Below you will find 9 crystals that contain nitrogen, together with their band gaps. These numbers were calculated using GPAW and r2SCAN. These calculations start from crystal structures that had been relaxed with another method, namely PBEsol. Unlike the other columns, the mean atomic mass is simply worked out from the formula of each crystal.

```
crystal      structure  band gap (eV)  mean atomic mass (u)
NaNO2             Imm2            2.9                 17.25
Al3Ga3PN5           P1            2.2                 32.59
Al2GaP2N          Imm2            1.2                 33.27
ZnSiN2            P3m1            1.2                 30.37
YScGaN3           I4mm            1.0                 40.93
TiPN3             Amm2            0.9                 24.17
Ti3InN           Pm-3m            0.0                 54.49
InN        zinc blende            0.0                 64.41
Mn3N2           I4/mmm            0.0                 38.57
```

In most cases, a crystal whose band gap is larger has a lower mean atomic mass. Compare Al2GaP2N with TiPN3. Although Al2GaP2N has the larger band gap of the two (1.2 eV and 0.9 eV), its mean atomic mass of 33.27 u is higher than the 24.17 u of TiPN3.